We calculated the shear modulus and minimum optical phonon frequency of 18 crystals of space group Pm with PET-OMat-S, using UPET, and collected the results in the table below.

| crystal | shear modulus (GPa) | min. optical phonon at Γ (cm⁻¹) |
|---|---|---|
| Ge12SnPb3 | 26.7 | 25.1 |
| AlGa2InSb4 | 23.7 | 30.7 |
| Cu5Au3Sn8 | 25.7 | 37.7 |
| NiPt3Si4 | 64.3 | 41.4 |
| Cd3Pd3Sb2 | 15.7 | 45.3 |
| Zn3Ga2Pt3 | 27.9 | 45.6 |
| ZrNb2PdSi4 | 52.6 | 48.8 |
| ZnCu3Se3S | 13.5 | 49.9 |
| TaCo4Ni3Si4 | 59.4 | 65.3 |
| Co3W3Si2GeSn | 51.5 | 74.5 |
| Ti2IrRuSi4 | 50.4 | 77.8 |
| HfTaW2Si4 | 95.2 | 78.7 |
| CoPt2RuSi4 | 84.8 | 84.2 |
| HfW3Si3Ge | 90.6 | 93.8 |
| Ti3PtSi3Ge | 49.9 | 94.8 |
| Co2PtIrSi4 | 85.2 | 99.1 |
| Ni2PdRuSi2Ge2 | 65.2 | 106.1 |
| HfTa3Si4 | 93.3 | 111.6 |

Crystals with a higher shear modulus tend to have a higher minimum optical phonon frequency as well, though not in every case. One exception is NiPt3Si4 compared with Ti3PtSi3Ge: NiPt3Si4 has the higher shear modulus of the two (64.3 GPa against 49.9 GPa), yet its minimum optical phonon frequency is lower (41.4 cm⁻¹ against 94.8 cm⁻¹). We see this again when comparing HfTaW2Si4 with Ni2PdRuSi2Ge2. The shear modulus is 95.2 GPa for HfTaW2Si4 and 65.2 GPa for Ni2PdRuSi2Ge2, and the minimum optical phonon frequency is 78.7 cm⁻¹ and 106.1 cm⁻¹ respectively, so HfTaW2Si4 combines the higher shear modulus with the lower minimum optical phonon frequency of the two. Whether all of these crystals can be made is not something these calculations show, and a few exist only on paper.